Below are maximum atomic spin moment and band gap of 10 crystals that contain oxygen. We calculated them with Quantum ESPRESSO 7.5 at the PBE+U level. All calculations start from structures relaxed with PBEsol. Mean atomic masses were not calculated. They were taken from the formulas.

| crystal | max. spin moment of an atom (μB) | band gap (eV) | mean atomic mass (u) |
|---|---|---|---|
| LiMnPO4 (P-42_1m) | 4.1 | 3.3 | 22.41 |
| LiMnPO4 (P-42c) | 4.0 | 2.9 | 22.41 |
| LiMnPO4 (I-4) | 4.1 | 3.4 | 22.41 |
| Ti2NbVO8 (Cm) | 1.1 | 0.0 | 30.63 |
| NiO (R-3m) | 1.6 | 2.7 | 37.35 |
| HfTiV2O8 (Pm) | 0.7 | 0.8 | 38.02 |
| TaNbFe2O8 (Imm2) | 4.0 | 1.9 | 42.79 |
| Sc2FeBiO6 (Cm) | 3.8 | 2.3 | 45.07 |
| HfVO4 (P-4m2) | 0.9 | 0.0 | 48.90 |
| AlFeBi2O6 (R3) | 3.9 | 2.1 | 59.68 |

3 crystals in the table contain vanadium. Their mean band gap is 0.3 eV, compared with 2.7 eV for the remaining ones. On the whole, the maximum atomic spin moment is larger in crystals whose band gap is larger. NiO breaks the pattern when set beside TaNbFe2O8. Its band gap is larger (2.7 eV against 1.9 eV). Its maximum atomic spin moment, however, is smaller (1.6 μB against 4.0 μB).